Data set: electron mean free path at 300 K and volume per atom of crystals that contain tungsten

This data set lists the electron mean free path at 300 K and volume per atom of 10 crystals that contain tungsten, all calculated with r2SCAN in the unnamed plane-wave code.

\begin{tabular}{lrrr}
\hline
crystal & structure & electron mean free path at 300 K (nm) & volume per atom (Å³) \\
\hline
TiW2N3 & P-6m2 & 3.5 & 10.00 \\
WP & NiAs type & 5.4 & 14.44 \\
WP2 & C2/m & 5.6 & 14.70 \\
TaWMo2As4 & Pmm2 & 6.3 & 16.46 \\
V3Al2WC2 & P3m1 & 6.8 & 12.20 \\
Ta2WMoP4 & Pmm2 & 7.4 & 15.11 \\
WMo3 & Immm & 14.3 & 15.71 \\
HfTiWSi6 & P2 & 14.7 & 14.36 \\
ZrW2 & cubic Laves & 15.9 & 18.51 \\
WN & Cm & 17.9 & 10.89 \\
\hline
\end{tabular}

Of all entries, ZrW2 has the largest volume per atom, at 18.51 Å³, while TiW2N3 has the smallest volume per atom, at 10.00 Å³. The electron mean free paths at 300 K do not follow the volumes per atom in any clear way across this set. WP and HfTiWSi6 have nearly the same volume per atom, 14.44 Å³ and 14.36 Å³, but clearly different electron mean free paths at 300 K, 5.4 nm and 14.7 nm.